In this exercise we work with 6 crystals of the NiAs type, whose c/a ratio and shortest interatomic distance were computed at the PBEsol level in the unnamed code. Mean atomic masses need no calculation of this kind, since they follow from the formula.

| crystal | c/a | shortest distance (Å) | mean atomic mass (u) |
|---|---|---|---|
| GaN | 1.70 | 2.127 | 41.87 |
| CrAs | 1.54 | 2.483 | 63.46 |
| BaO | 1.76 | 2.739 | 76.66 |
| NiBi | 1.26 | 2.583 | 133.84 |
| BiRh | 1.37 | 2.760 | 155.94 |
| SnAu | 1.28 | 2.776 | 157.84 |

The shortest interatomic distance ranges from 2.127 Å for GaN up to 2.776 Å for SnAu. If the rows are compared pairwise, the one with the larger shortest interatomic distance usually also has the higher mean atomic mass. Compare BaO with NiBi. With 2.739 Å against 2.583 Å, BaO has the larger shortest interatomic distance, and still its mean atomic mass is lower: 76.66 u against 133.84 u. Similar shortest interatomic distance does not guarantee similar mean atomic mass, as BaO (2.739 Å, 76.66 u) and BiRh (2.760 Å, 155.94 u) show.